I calculated the band gaps of 9 crystals of space group Fd-3m that contain oxygen with PBE, using CP2K, and the table lists the results. Before these calculations I relaxed the crystal structures with a different method, r2SCAN. The mean atomic mass in the table is not a result of the calculations. It follows directly from the formula.

| crystal | mean atomic mass (u) | band gap (eV) |
|---|---|---|
| SiO2 | 20.03 | 5.45 |
| Y2Si2O7 | 31.45 | 5.02 |
| TiO2 | 26.62 | 3.30 |
| GeO2 | 34.88 | 2.89 |
| Sn2Bi2O7 | 69.76 | 2.66 |
| Sn2Sb2O7 | 53.90 | 2.04 |
| Pb2Sb2O7 | 69.99 | 0.00 |
| Pb2P2O7 | 53.49 | 0.00 |
| Y2Pb2O7 | 64.02 | 0.00 |

Where one crystal has a higher mean atomic mass than another, its band gap is usually smaller. Sn2Bi2O7 has a higher mean atomic mass than Pb2P2O7 (69.76 u against 53.49 u), yet its band gap is larger: 2.66 eV against 0.00 eV. Sn2Bi2O7 and Pb2Sb2O7 have nearly the same mean atomic mass, 69.76 u and 69.99 u, but clearly different band gaps: 2.66 eV and 0.00 eV. Averaged over the 3 crystals that contain lead, the band gap comes to 0.00 eV, against 3.56 eV for the rest.